Calculated elastic constant C33, elastic constant C12, transverse speed of sound and mean nearest-neighbour distance of crystals that contain phosphorus

Below are 17 crystals that contain phosphorus. For each, elastic constant C33, elastic constant C12, transverse speed of sound and mean nearest-neighbour distance were calculated with PET-OMAD-S, using UPET.

| crystal | structure | C33 (GPa) | C12 (GPa) | transverse speed of sound (km/s) | mean nearest-neighbour distance (Å) |
|---|---|---|---|---|---|
| Al5GaPN5 | P3m1 | 296 | 111.7 | 4.86 | 1.9397 |
| B4AsPN2 | P-42m | 419 | 110.6 | 6.30 | 1.7526 |
| CaRh2P2 | I4/mmm | 237 | 94.5 | 3.37 | 2.4482 |
| SrPd2P2 | I4/mmm | 191 | 67.9 | 2.76 | 2.5208 |
| CdRuBiP | R3m | 85 | 61.2 | 1.19 | 2.5907 |
| Al2SbP | R-3m | 120 | 54.6 | 2.79 | 2.6041 |
| GaP | wurtzite | 165 | 53.4 | 3.27 | 2.3519 |
| AlGa2P3 | P3m1 | 157 | 50.2 | 3.52 | 2.3571 |
| AlGa3P4 | R3m | 157 | 49.8 | 3.46 | 2.3567 |
| Ga4SbAsP2 | I-42m | 102 | 48.9 | 2.82 | 2.4226 |
| Ga3In2P5 | R3m | 143 | 46.2 | 2.84 | 2.4020 |
| Ag6BiPS6 | R3 | 53 | 39.3 | 1.13 | 2.3879 |
| GaTlAsP | R3m | 117 | 38.5 | 2.17 | 2.4392 |
| SrCuP | P6_3/mmc | 96 | 36.0 | 3.10 | 2.6141 |
| Al2In3P5 | I-4m2 | 101 | 34.1 | 2.95 | 2.4592 |
| AlGa3P4 | P-4m2 | 119 | 31.3 | 3.45 | 2.3575 |
| Ag6SbPS6 | R3 | 35 | 15.8 | 0.98 | 2.3619 |

The transverse speed of sound is highest for B4AsPN2 (6.30 km/s) and lowest for Ag6SbPS6 (0.98 km/s). Crystals with a higher transverse speed of sound mostly have a higher elastic constant C33 as well. AlGa3P4 (P-4m2) does not follow this. Its transverse speed of sound is higher than that of SrPd2P2, 3.45 km/s against 2.76 km/s. Yet its elastic constant C33 is lower: 119 GPa against 191 GPa. SrCuP and Al2SbP form a further exception. SrCuP has the higher transverse speed of sound (3.10 km/s, with 2.79 km/s for Al2SbP). Its elastic constant C33 is nevertheless lower (96 GPa, with 120 GPa for Al2SbP).